For 14 hafnium-doped crystals, we calculated the substitution energy, change in volume per atom and distance to the site's neighbours with PET-OMat-S in UPET 0.3.1, and the results are collected in the table below.

| crystal | crystal structure | defect | substitution energy (eV) | change in volume (%) | mean distance to neighbours (Å) |
|---|---|---|---|---|---|
| CaGaN | P4/nmm | Hf-doped, cell of 24 atoms | −1.8 | −3.9 | 2.25 |
| LaSi2 | I4_1/amd | Hf-doped, cell of 30 atoms | 2.0 | −2.6 | 3.12 |
| Ba2TaBiO6 | R-3 | Hf-doped, cell of 40 atoms | −6.0 | −2.2 | 2.16 |
| YC2 | Immm | Hf-doped, +1% biaxial strain in the (100) plane, cell of 24 atoms | 1.3 | −1.9 | 2.53 |
| YNi5 | P6/mmm | Hf-doped, cell of 36 atoms | 0.2 | −1.1 | 2.97 |
| ZrTi3N4 | Pm-3m | Hf-doped, cell of 32 atoms | −0.3 | −0.3 | 2.16 |
| ThB6 | Pm-3m | Hf-doped, cell of 28 atoms | 2.9 | −0.2 | 3.08 |
| Ga5In2P7 | Imm2 | Hf-doped, cell of 28 atoms | −0.3 | 0.0 | 2.51 |
| TaNbC2 | R-3m | Hf-doped, cell of 28 atoms | −1.1 | 0.6 | 2.28 |
| TiNb2Mo3 | P4/mmm | Hf-doped, cell of 24 atoms | 0.3 | 0.6 | 2.82 |
| ScInN2 | R-3m | Hf-doped, cell of 28 atoms | 0.4 | 0.8 | 2.22 |
| TaNO | P2_1/c | Hf-doped, cell of 24 atoms | −0.6 | 1.2 | 2.17 |
| TiH2 | fluorite | Hf-doped, cell of 48 atoms | 0.1 | 1.6 | 2.00 |
| Ni | fcc | Hf-doped, cell of 27 atoms | −1.3 | 2.9 | 2.55 |

Among the crystals listed, the largest change in volume per atom is found for Hf-doped Ni, at 2.9 %, while Hf-doped CaGaN has the smallest, at −3.9 %. For these crystals, knowing the distance to the site's neighbours gives little indication of the change in volume per atom. For Hf-doped Ga5In2P7 and Hf-doped Ni, the distance to the site's neighbours is nearly identical (2.51 Å, 2.55 Å), while the change in volume per atom differs clearly (0.0 %, 2.9 %).

The defects are neutral, and their energies refer to atoms exchanged with the pure elements.